The table below lists the volume per atom, elastic constant C13 and formation energy of 17 crystals of space group P6_3mc. All values were calculated with PET-OMat-S in UPET.

\begin{tabular}{lrrr}
\hline
crystal & volume per atom (Å³) & C13 (GPa) & formation energy (eV/atom) \\
\hline
ReBC & 8.755 & 249.1 & 0.206 \\
Si3GeC2 & 13.157 & 97.8 & 0.184 \\
AlGa2Bi3 & 33.839 & 18.4 & 0.070 \\
HfFe4W & 12.988 & 106.4 & -0.118 \\
CrAlMoC & 12.340 & 124.8 & -0.201 \\
TiNbC2 & 12.884 & 86.4 & -0.245 \\
LiFeN & 10.717 & 35.2 & -0.314 \\
Zr3SiC4 & 14.283 & 95.2 & -0.315 \\
TiRuWC & 12.872 & 163.0 & -0.349 \\
HfCrAlC & 13.886 & 84.1 & -0.396 \\
HfTiC2 & 14.023 & 100.5 & -0.397 \\
KSnAs & 32.778 & 12.2 & -0.399 \\
LiMgSb & 24.633 & 13.7 & -0.487 \\
Al4AsP3 & 21.495 & 36.7 & -0.587 \\
CdS & 26.151 & 36.5 & -0.648 \\
ZrNiGe & 16.078 & 87.8 & -0.777 \\
ZnBeS2 & 17.304 & 38.7 & -0.891 \\
\hline
\end{tabular}

When the crystals are compared, those with a larger volume per atom usually show a lower elastic constant C13, though there may be exceptions. Zr3SiC4 and LiFeN go against this tendency. Zr3SiC4 has the larger volume per atom of the two (14.283 Å³ against 10.717 Å³), but its elastic constant C13 (95.2 GPa) is higher than that of LiFeN (35.2 GPa). For the crystals that contain carbon, 8 in total, the mean elastic constant C13 is 125.1 GPa. For the rest it is 42.8 GPa. Looking at the elastic constant C13, the two ends of the range are ReBC with 249.1 GPa and KSnAs with 12.2 GPa. Calculations like these do not show whether all of these crystals can actually be made, and some of them exist only on paper.